We ran PBE calculations in CP2K 2026.2 on 10 point defects in crystals that contain selenium and collected their gap between filled and empty levels and maximum shift of a host atom in the table below.

```
crystal     crystal structure                                                       defect  gap between filled and empty levels (eV)  max. shift of a host atom (Å)
Pb4TeSeS2                P2/m                    S vacancy (site 2 of 2), cell of 31 atoms                                       0.0                           0.04
B2SeC                     R3m                                 Se vacancy, cell of 27 atoms                                       1.6                           0.31
PtSnSeS3                 Ima2                           S-on-Pt antisite, cell of 24 atoms                                       0.6                           0.12
CdHg2Te2Se               P3m1  Se-on-Te antisite (next to 1 Cd and 3 Hg), cell of 24 atoms                                       0.0                           0.15
LiBiSe2                  R-3m                          Se-on-Bi antisite, cell of 28 atoms                                       0.0                           0.18
GeAsSe                      –            Ge vacancy (site 1 of 2), sheet, cell of 23 atoms                                       0.7                           0.94
WSeS                        –                    Se-on-S antisite, sheet, cell of 36 atoms                                       1.7                           0.05
Pb2SeS                 P4/nmm                           S-on-Se antisite, cell of 32 atoms                                       0.4                           0.06
HfSeS                       –                          Se vacancy, sheet, cell of 35 atoms                                       0.0                           0.36
ZnSe              zinc blende                             O interstitial, cell of 33 atoms                                       1.1                           0.75
```

The largest maximum shift of a host atom belongs to the Ge vacancy in GeAsSe, with 0.94 Å, and the smallest maximum shift of a host atom to the S vacancy in Pb4TeSeS2, with 0.04 Å. As far as this table goes, the gap between filled and empty levels and the maximum shift of a host atom are not related in any obvious way. Averaged over the 5 crystals that contain sulfur, the maximum shift of a host atom is 0.13 Å, compared with 0.47 Å for the remaining ones.